Films that contain nitrogen, ionisation energy and band gap

For 10 films that contain nitrogen, ionisation energy and band gap were calculated with HSE06 in the unnamed code, and the table gives the results.

| crystal | crystal structure | film | ionisation energy (eV) | band gap (eV) |
|---|---|---|---|---|
| Ba3ZnN2O(110) | P4/mmm | 5.7 Å | 2.56 | 1.334 |
| Sr2NF(001) | Fd-3m | 10.6 Å | 2.91 | 1.644 |
| Mg3N2(10-10) | P6_3/mmc | 9.0 Å | 3.89 | 1.245 |
| MgZn2N2(10-11) | P-3m1 | 12.8 Å | 4.25 | 1.286 |
| ZrZnN2(11-20) | P3m1 | 6.5 Å | 4.93 | 3.252 |
| GeN2(001) | Pa-3 | 11.7 Å | 5.50 | 2.428 |
| ZnAlNO(100) | Pca2_1 | 11.0 Å | 6.19 | 3.014 |
| TaZn2N3(100) | Cmc2_1 | 9.7 Å | 6.23 | 3.482 |
| CdGeN2(010) | Pna2_1 | 13.7 Å | 6.35 | 2.140 |
| SrN6(010) | Fddd | 11.5 Å | 6.37 | 4.792 |

A higher ionisation energy tends to go with a larger band gap, though not without exceptions. The tendency fails for CdGeN2(010) and ZrZnN2(11-20): ionisation energy 6.35 eV against 4.93 eV, band gap 2.140 eV against 3.252 eV. The crystal with the higher ionisation energy, CdGeN2(010), has the smaller band gap. Mg3N2(10-10) and Ba3ZnN2O(110) are also an exception: Mg3N2(10-10) has the higher ionisation energy (3.89 eV against 2.56 eV), yet its band gap is smaller (1.245 eV against 1.334 eV). The largest band gap is that of SrN6(010), at 4.792 eV, and the smallest is that of Mg3N2(10-10), at 1.245 eV.